Computed formation energy, transverse speed of sound, mean nearest-neighbour distance and Poisson's ratio across crystals of three elements

None of the values below were measured. The formation energy, transverse speed of sound, mean nearest-neighbour distance and Poisson's ratio of these 10 crystals of three elements were calculated with MACE-MPA-0 in MACE.

| crystal | structure | formation energy (eV/atom) | transverse speed of sound (km/s) | mean nearest-neighbour distance (Å) | Poisson's ratio |
|---|---|---|---|---|---|
| Ti2ZnNi | P4/mmm | -0.251 | 2.3 | 2.641 | 0.378 |
| Ga2PdPt5 | I4/mmm | -0.452 | 1.9 | 2.784 | 0.358 |
| Th2Al5Pt | Amm2 | -0.604 | 2.1 | 2.787 | 0.334 |
| FeCoPd | P-3m1 | 0.089 | 2.6 | 2.574 | 0.324 |
| Al3InSe6 | Cm | -0.708 | 2.2 | 2.460 | 0.317 |
| Th2AlH4 | I4/mcm | -0.518 | 2.6 | 2.235 | 0.248 |
| HfTiSi4 | F222 | -0.486 | 3.9 | 2.601 | 0.244 |
| CsNbO3 | cubic perovskite | -2.337 | 4.0 | 2.263 | 0.242 |
| W3Mo2Si10 | Fmmm | -0.422 | 4.8 | 2.608 | 0.226 |
| ScAlN2 | P4/mmm | -1.429 | 6.1 | 2.166 | 0.223 |

- Where the transverse speed of sound is higher, the Poisson's ratio is mostly lower.
- Ti2ZnNi and Th2Al5Pt go against this tendency. Ti2ZnNi has the higher transverse speed of sound (2.3 km/s against 2.1 km/s), yet its Poisson's ratio is higher than that of Th2Al5Pt: 0.378 compared with 0.334.
- Looking at transverse speed of sound alone, ScAlN2 leads with 6.1 km/s, and Ga2PdPt5 trails with 1.9 km/s.